### Crystals that contain barium, bulk modulus, Debye temperature, volume per atom and density from calculation

This table gives bulk modulus, Debye temperature, volume per atom and density for 8 crystals that contain barium, all values calculated with SevenNet-l3i5 in SevenNet 0.13.0.

```
crystal,bulk modulus (GPa),elastic Debye temperature (K),volume per atom (Å³),density (g/cm³)
BaVBi2 (I4/mmm),36.2,139.9,33.2,7.58
BaS2 (C2/c),26.7,193.6,30.4,3.67
BaAl2 (cubic Laves),45.7,235.9,26.2,4.04
Ba3MgP2O (P4/mmm),34.3,205.8,32.7,3.73
Ba2HfPbO6 (I4/m),133.5,259.2,15.6,8.05
Ba2Ti4SnPbO12 (Amm2),63.7,346.8,14.8,5.52
Ba3Zr2HfO9 (P4/mmm),151.5,494.0,15.2,6.67
Ba3TiNb2O9 (P-3m1),154.3,489.9,14.0,6.26
```

The volume per atom broadly runs against the Debye temperature: crystals whose Debye temperature is higher mostly have a smaller volume per atom. The tendency does not hold for Ba3MgP2O and BaS2: the Debye temperature of Ba3MgP2O is higher (205.8 K against 193.6 K), while its volume per atom is larger (32.7 Å³ against 30.4 Å³). The Debye temperature ranges from 139.9 K for BaVBi2 to 494.0 K for Ba3Zr2HfO9.